For a first look at crystals of two elements, the table shows the density and mean nearest-neighbour distance of 10 of them, as calculated with AM05 in VASP. The mean atomic mass in the table is not a result of the calculations. It follows directly from the chemical formula.

| crystal | structure | density (g/cm³) | mean atomic mass (u) | mean nearest-neighbour distance (Å) |
|---|---|---|---|---|
| NbRh | P4/mmm | 10.7 | 98 | 2.76 |
| YPb3 | Cu3Au type | 10.6 | 178 | 3.40 |
| MnBi | NiAs type | 10.1 | 132 | 2.81 |
| LuH2 | fluorite | 9.6 | 59 | 2.15 |
| Ni2Ge | P6_3/mmc | 9.2 | 63 | 2.36 |
| Fe3Si | Fm-3m | 7.7 | 49 | 2.39 |
| V3Cr | Fm-3m | 6.9 | 51 | 2.52 |
| NiSi2 | I4/mmm | 5.2 | 38 | 2.32 |
| SiGe | R-3m | 3.9 | 50 | 2.40 |
| YB6 | Pm-3m | 3.8 | 22 | 1.82 |

Of all the crystals in the table, NbRh has the highest density, 10.7 g/cm³, and YB6 has the lowest, 3.8 g/cm³. Crystals with a higher density mostly have a higher mean atomic mass as well. The trend is not followed by NbRh and YPb3. The density of NbRh is higher (10.7 g/cm³, against 10.6 g/cm³ for YPb3), while the mean atomic mass of NbRh, at 98 u, is lower than the 178 u of YPb3. Averaged over the 3 crystals that contain silicon, the density is 5.6 g/cm³. Over all the others, it is 8.7 g/cm³. The density is almost equal for NbRh (10.7 g/cm³) and YPb3 (10.6 g/cm³). Their mean atomic mass, however, differs clearly, with 98 u for NbRh and 178 u for YPb3.